Volume per atom, density of states near the Fermi level and density of crystals that contain silver

The table lists volume per atom, density of states near the Fermi level and density for 16 crystals that contain silver, calculated with r2SCAN in VASP. The mean atomic mass is not a calculated result but follows from the formula.

\begin{tabular}{lrrrr}
\hline
crystal & volume per atom (Å³) & DOS within 0.2 eV of the Fermi level (states/eV per atom) & mean atomic mass (u) & density (g/cm³) \\
\hline
NbAg (R-3m) & 17.589 & 0.83 & 100.39 & 9.48 \\
La2MgInAg4 (P4/mmm) & 23.494 & 0.68 & 106.05 & 7.50 \\
Ti2Al5Ag (P2) & 16.252 & 0.59 & 42.31 & 4.32 \\
La2Ag3Pt3 (Amm2) & 21.343 & 0.46 & 148.33 & 11.54 \\
InAgSn2 (C2/m) & 24.762 & 0.41 & 115.03 & 7.71 \\
Ag2Bi (P6/mmm) & 22.262 & 0.39 & 141.57 & 10.56 \\
AgPt3B (P6/mmm) & 14.659 & 0.32 & 140.78 & 15.95 \\
LiAg (I4\_1/amd) & 16.057 & 0.31 & 57.41 & 5.94 \\
InAg (WC type) & 20.616 & 0.27 & 111.34 & 8.97 \\
In2AgAu3 (C2/m) & 19.709 & 0.26 & 154.74 & 13.04 \\
NaAlAg3 (P6/mmm) & 19.259 & 0.25 & 74.72 & 6.44 \\
Ag4Au (Ccce) & 19.409 & 0.24 & 125.69 & 10.75 \\
CsKAgAuCl6 (F-43m) & 26.645 & 0.23 & 68.95 & 4.30 \\
InAg2Au (P3m1) & 18.785 & 0.21 & 131.88 & 11.66 \\
AgInTe2 (R3m) & 34.237 & 0.13 & 119.47 & 5.79 \\
ZnAgP (half-Heusler) & 17.657 & 0.04 & 68.07 & 6.40 \\
\hline
\end{tabular}

The density is highest for AgPt3B (15.95 g/cm³) and lowest for CsKAgAuCl6 (4.30 g/cm³). A higher density generally goes with a higher mean atomic mass here, though not in every case.

The tendency fails for NbAg compared with AgInTe2. Its density is higher (9.48 g/cm³ against 5.79 g/cm³), but its mean atomic mass is lower (100.39 u against 119.47 u). Although its atoms are heavier, AgInTe2 is less dense than NbAg. The reason is the volume per atom, 34.237 Å³ for AgInTe2 against 17.589 Å³ for NbAg, since density is mean atomic mass over volume per atom.